Mean nearest-neighbour distance and density for a set of crystals of space group P-4m2

Calculations with rigid-ion Morse in LAMMPS 22 Jul 2025 supply the mean nearest-neighbour distance and density of 14 crystals of space group P-4m2, and these values make up the table below. The column of mean atomic masses is derived from the formulas and not from the calculations.

| crystal | mean atomic mass (u) | mean nearest-neighbour distance (Å) | density (g/cm³) |
|---|---|---|---|
| GeSnO4 | 42.6 | 1.87 | 6.245 |
| ZrGe3O8 | 36.4 | 1.89 | 5.347 |
| MgZn3O4 | 35.6 | 1.97 | 5.017 |
| ZrTiO4 | 33.8 | 2.00 | 4.981 |
| ZrTi3O8 | 30.2 | 1.97 | 4.110 |
| Al2O3 | 20.4 | 1.93 | 3.296 |
| Mg5ZnO6 | 23.6 | 1.98 | 2.630 |
| SiGe3O8 | 31.2 | 1.67 | 2.611 |
| Si2GeSnO8 | 31.3 | 1.64 | 2.521 |
| Si3SnO8 | 27.6 | 1.63 | 2.337 |
| TiSi2SnO8 | 29.2 | 1.65 | 2.285 |
| Si3GeO8 | 23.7 | 1.62 | 2.199 |
| ZrSi3O8 | 25.3 | 1.64 | 2.058 |
| ZrTiSi2O8 | 26.9 | 1.66 | 2.023 |

Of the crystals in the table, GeSnO4 has the highest density, at 6.245 g/cm³, and ZrTiSi2O8 the lowest, at 2.023 g/cm³. On the whole, crystals with a higher density also have a larger mean nearest-neighbour distance. One exception is GeSnO4. Its density of 6.245 g/cm³ exceeds the 2.630 g/cm³ of Mg5ZnO6, while its mean nearest-neighbour distance, at 1.87 Å, is smaller than that of Mg5ZnO6, at 1.98 Å. Grouping the table, we obtain a mean density of 2.291 g/cm³ for the 7 crystals that contain silicon and of 4.518 g/cm³ for all others.